### Minimum direct gap, effective electron mass and effective hole mass in crystals of three elements

The minimum direct gap, effective electron mass and effective hole mass of 9 crystals of three elements follow. They were calculated with VASP, using v2-sregTM. Before these calculations, the structures were relaxed with r2SCAN.

| crystal | minimum direct gap (eV) | electron mass (mₑ) | hole mass (mₑ) |
|---|---|---|---|
| HfPdGe (half-Heusler) | 1.5 | 0.63 | 0.44 |
| ZrPdGe (half-Heusler) | 1.3 | 0.67 | 0.51 |
| TiPdGe (half-Heusler) | 1.5 | 1.10 | 0.83 |
| Ga5SbAs4 (Imm2) | 0.5 | 0.04 | 0.11 |
| Al5SbAs4 (Imm2) | 1.1 | 0.33 | 0.36 |
| V2MoO8 (Cmm2) | 1.4 | 1.01 | 1.96 |
| YGaO3 (R3c) | 4.3 | 0.45 | 2.33 |
| Zn2TeSe (P3m1) | 0.9 | 0.13 | 0.27 |
| Nb2MoO8 (Cmm2) | 1.8 | 1.48 | 2.29 |

The effective electron mass ranges from 0.04 mₑ for Ga5SbAs4 to 1.48 mₑ for Nb2MoO8. In most cases a larger effective electron mass goes with a larger effective hole mass. This is a tendency, not a law. Compare TiPdGe and YGaO3. The effective electron mass of TiPdGe is larger: 1.10 mₑ against 0.45 mₑ. But its effective hole mass is smaller: 0.83 mₑ against 2.33 mₑ. Series: TiPdGe 1.10 mₑ, ZrPdGe 0.67 mₑ, HfPdGe 0.63 mₑ. One element is replaced by the next one down its group. Each time the effective electron mass drops. Split the table. The 3 crystals that contain oxygen average 0.98 mₑ in effective electron mass. The others average 0.48 mₑ.